Table of band gaps for crystals that contain nitrogen

Using VASP and LC-ωPBE, we calculated the band gaps for 6 crystals that contain nitrogen, and the table shows the results. Before these calculations, the structures had been relaxed with r2SCAN. Mean atomic masses need no calculations of this kind, since the formula fixes them.

```
crystal  structure  band gap (eV)  mean atomic mass (u)
AlBN2       Pmc2_1          10.94                 16.45
AlBN2       Pmn2_1          11.10                 16.45
AlN      rock salt          11.68                 20.49
GaAlN2      Pmc2_1           9.84                 31.18
GaAlN2      Pmn2_1           9.85                 31.18
Cu3N     ReO3 type           4.90                 51.16
```

AlN has the largest band gap in the table, at 11.68 eV, and Cu3N the smallest, at 4.90 eV. A larger band gap mostly comes with a lower mean atomic mass. The trend does not hold for AlN and AlBN2 (Pmc2_1). With 11.68 eV against 10.94 eV, AlN is the one whose band gap is larger, but its mean atomic mass is higher (20.49 u against 16.45 u).